## Computed volume per atom and density for crystals with the bcc structure

This report covers 15 crystals with the bcc structure. Their volume per atom and density were obtained from BLYP+D4 calculations carried out in the unnamed code and are given in the following table.

```
crystal,volume per atom (Å³),density (g/cm³)
Ni,10.8,9.01
Fe,11.2,8.26
V,13.2,6.38
Zn,15.4,7.04
Pd,15.5,11.39
Mo,15.7,10.17
Pt,15.8,20.50
Ti,17.0,4.67
Ag,17.5,10.21
Au,18.0,18.13
Ta,18.3,16.40
Li,19.6,0.59
Sn,27.9,7.08
Bi,31.2,11.12
Pb,31.4,10.94
```

At the upper end of the range, Pt reaches a density of 20.50 g/cm³. At the lower end stands Li, with 0.59 g/cm³. For these crystals, volume per atom and density appear to vary independently of each other. Density equals the mean atomic mass over the volume per atom. When these are expressed in u and Å³, multiplication by 1.6605 converts the result to g/cm³.